### A look at the defect formation energy and outward shift of the neighbours of point defects in crystals that contain zirconium

Here are 9 point defects in crystals that contain zirconium, each with its defect formation energy and outward shift of the neighbours. None of these numbers is measured. They come from r2SCAN+D3(BJ)-ATM calculations that I ran in the unnamed plane-wave code.

| crystal | crystal structure | defect | defect formation energy (eV) | mean outward shift of neighbours (Å) |
|---|---|---|---|---|
| ZrHf2TiO8 | P-42m | Zr vacancy, cell of 47 atoms | 17.97 | 0.211 |
| Zr2Sn2SeS7 | Cm | Sn-on-S antisite (site 2 of 5), cell of 24 atoms | 1.46 | 0.109 |
| Zr3InN2 | P6_3/mmc | Zr vacancy (3-fold site), cell of 35 atoms | 2.69 | 0.077 |
| Zr2HfTiO8 | I-4 | Hf vacancy, cell of 47 atoms | 17.41 | -0.002 |
| ZrO2 | P2_1/c | O vacancy (3-fold site), cell of 23 atoms | 6.64 | -0.006 |
| ScZrAgSe4 | Imma | Zr vacancy, cell of 27 atoms | 7.72 | -0.009 |
| Zr3Ti3SiGe2 | P-62m | Ti vacancy, cell of 26 atoms | 3.30 | -0.018 |
| Zr3TiTe7Se | P3m1 | Ti-on-Te antisite (site 6 of 7), cell of 36 atoms | 3.76 | -0.079 |
| Zr2HfTiSi4O16 | C2 | O vacancy (site 3 of 8), cell of 23 atoms | 6.13 | -0.208 |

Knowing the outward shift of the neighbours of a crystal in this table does not help much in guessing its defect formation energy. The Zr vacancy in ZrHf2TiO8 has the largest outward shift of the neighbours here (0.211 Å), while the O vacancy in Zr2HfTiSi4O16 sits at the other end with -0.208 Å. I treat the defects as neutral and quote their energies for atoms exchanged with the pure elements.